Below are the ionisation energy, electron affinity, minimum direct gap and mean nearest-neighbour distance of 14 films that contain magnesium. All values come from r2SCAN calculations run in the unnamed plane-wave code.

| crystal | crystal structure | film | ionisation energy (eV) | electron affinity (eV) | minimum direct gap (eV) | mean nearest-neighbour distance (Å) |
|---|---|---|---|---|---|---|
| MgZn4O5(100) | C2/m | 17.4 Å | 4.87 | 4.7 | 0.178 | 2.0314 |
| MgS2(11-20) | R-3m | 21.9 Å | 5.32 | 3.9 | 1.502 | 2.2444 |
| MgZnBeP2(11-20) | – | 8 Å, Be at the surface | 5.13 | 3.5 | 1.742 | 2.2742 |
| MgO(110) | rock salt | 4.5 Å | 4.60 | 2.7 | 1.889 | 2.0515 |
| Mg5Zn5Te6Se4(110) | – | 11 Å, Se at the surface | 5.70 | 3.4 | 2.252 | 2.5482 |
| MgZnO2(11-20) | R3m | 8.1 Å | 5.59 | 3.3 | 2.305 | 1.9167 |
| MgSb2O6(100) | P4_2/mnm | 7.0 Å | 8.54 | 6.1 | 2.446 | 1.9444 |
| MgHfIn2O6(11-20) | P-3m1 | 3.5 Å | 6.38 | 3.8 | 2.570 | 2.0272 |
| MgCdS2(11-20) | P3m1 | 12.2 Å | 6.50 | 3.7 | 2.806 | 2.4384 |
| MgZnSe2(11-20) | P3m1 | 6.2 Å | 6.21 | 3.2 | 3.054 | 2.4348 |
| Mg2ZnO3(010) | Immm | 8.6 Å | 5.14 | 2.0 | 3.129 | 2.0960 |
| Mg2TeSe(11-20) | – | 8 Å, Te at the surface | 6.34 | 3.0 | 3.323 | 2.5966 |
| Mg2As2O7(110) | C2/m | 5.2 Å | 8.02 | 3.8 | 4.251 | 1.7391 |
| MgWO4(010) | P2/c | 5.8 Å | 7.45 | 3.0 | 4.427 | 1.8386 |

Crystals with a higher ionisation energy tend to have a larger minimum direct gap as well, though not in every case. One exception is MgSb2O6(100) compared with Mg2TeSe(11-20): MgSb2O6(100) has the higher ionisation energy of the two (8.54 eV against 6.34 eV), yet its minimum direct gap is smaller (2.446 eV against 3.323 eV).

Mg5Zn5Te6Se4(110) is another exception: its ionisation energy is higher than that of Mg2ZnO3(010) (5.70 eV against 5.14 eV), yet its minimum direct gap is smaller (2.252 eV against 3.129 eV). Looking at the minimum direct gap, MgWO4(010) comes out on top with 4.427 eV, and MgZn4O5(100) comes last with 0.178 eV.